Outward shift of the neighbours, gap between filled and empty levels, defect formation energy and maximum shift of a host atom of point defects in crystals that contain zirconium: calculated values

For 9 point defects in crystals that contain zirconium, I calculated the outward shift of the neighbours, gap between filled and empty levels, defect formation energy and maximum shift of a host atom with r2SCAN in VASP. The results are in the table below.

| crystal | crystal structure | defect | mean outward shift of neighbours (Å) | gap between filled and empty levels (eV) | defect formation energy (eV) | max. shift of a host atom (Å) |
|---|---|---|---|---|---|---|
| Zr4Ru2N | Fd-3m | Zr vacancy (6-fold site), cell of 27 atoms | −0.145 | 0.00 | 3.2 | 0.1 |
| Ba2ZrTiO6 | Fm-3m | Ti-on-Zr antisite, cell of 40 atoms | −0.075 | 2.85 | 1.0 | 0.2 |
| Cs2ZrI3Br3 | R3m | Zr vacancy, cell of 35 atoms | −0.071 | 0.65 | 9.0 | 1.7 |
| BaSrZrGeO6 | F-43m | Sr-on-Ba antisite, cell of 40 atoms | −0.031 | 4.69 | −0.2 | 0.0 |
| ZrTiPt2Sn2 | R3m | Sn vacancy (4-fold site), cell of 23 atoms | 0.018 | 0.00 | 4.2 | 0.1 |
| ZrSnS4 | Pc | Sn-on-Zr antisite, cell of 24 atoms | 0.050 | 0.66 | 4.8 | 0.2 |
| Sr2ZrTiO6 | I4/m | Sr vacancy, cell of 29 atoms | 0.069 | 0.00 | 9.6 | 0.3 |
| ZrHfTi2O8 | P2 | Zr-on-Ti antisite (site 2 of 2), cell of 24 atoms | 0.094 | 3.47 | −1.2 | 0.2 |
| ZrSi4GeN8 | I-4 | Ge-on-Si antisite, cell of 28 atoms | 0.096 | 2.88 | 2.5 | 0.1 |

Crystals with a larger gap between filled and empty levels tend, on the whole, to have a lower defect formation energy. This does not hold for the Zr vacancy in Cs2ZrI3Br3 and the Zr vacancy in Zr4Ru2N. The gap between filled and empty levels of the Zr vacancy in Cs2ZrI3Br3 is larger, at 0.65 eV against 0.00 eV, but its defect formation energy is higher, at 9.0 eV against 3.2 eV. The highest defect formation energy belongs to the Sr vacancy in Sr2ZrTiO6 (9.6 eV), and the lowest defect formation energy to the Zr-on-Ti antisite in ZrHfTi2O8 (−1.2 eV).